### Work function, net spin moment per atom and mean nearest-neighbour distance for a set of films with (110) faces

The following table collects calculated values of the work function, net spin moment per atom and mean nearest-neighbour distance for 17 films with (110) faces. Each value was obtained with LDA, as implemented in VASP 6.6.1.

| crystal | crystal structure | film | work function (eV) | net moment per atom (μB) | mean nearest-neighbour distance (Å) |
|---|---|---|---|---|---|
| La2CeTe3(110) | – | 8 Å, La at the surface | 2.91 | 0.246 | 3.22 |
| CeTe(110) | CsCl type | 10.6 Å | 3.10 | 0.634 | 3.20 |
| CeBi2Te3(110) | – | 8 Å, Bi at the surface | 4.42 | 0.090 | 3.19 |
| CeY2Te3(110) | – | 8 Å, Y at the surface | 3.34 | 0.168 | 3.17 |
| SmBi(110) | rock salt | 6.7 Å | 3.79 | 2.783 | 3.14 |
| TmZn(110) | CsCl type | 4.9 Å | 3.38 | 0.575 | 2.86 |
| Fe2Hg3Pd5(110) | – | 11 Å, Fe at the surface | 4.88 | 0.724 | 2.66 |
| MnZn2Ni(110) | P4/mmm | 7.4 Å | 4.75 | 0.639 | 2.43 |
| FeCoRuSi(110) | F-43m | 6.0 Å | 5.08 | 0.949 | 2.40 |
| TiFe2Co3(110) | – | 12 Å, Ti at the surface | 4.50 | 1.360 | 2.37 |
| Fe2CoNi(110) | P4/mmm | 3.4 Å | 5.12 | 1.918 | 2.37 |
| Fe(110) | bcc | 13.6 Å | 5.24 | 2.025 | 2.37 |
| Fe2Co3Pt(110) | – | 12 Å, Pt at the surface | 5.77 | 1.711 | 2.36 |
| FeCo(110) | CsCl type | 11.7 Å | 5.23 | 2.142 | 2.36 |
| MnCo2Si(110) | Heusler | 7.8 Å | 5.11 | 1.020 | 2.33 |
| Cr3Te(110) | Fm-3m | 8.3 Å | 4.32 | 0.147 | 2.26 |
| Fe3NiB2(110) | Fmm2 | 3.5 Å | 4.83 | 0.990 | 1.95 |

The net spin moment per atom ranges from 0.090 μB for CeBi2Te3(110) to 2.783 μB for SmBi(110). Crystals with a larger work function tend to have a larger net spin moment per atom as well. The tendency does not hold for FeCoRuSi(110) and SmBi(110): FeCoRuSi(110) has the larger work function, 5.08 eV against 3.79 eV, but a smaller net spin moment per atom, 0.949 μB against 2.783 μB. With work functions of 4.42 eV and 4.50 eV, CeBi2Te3(110) and TiFe2Co3(110) are close in work function. In net spin moment per atom they are far apart, at 0.090 μB and 1.360 μB.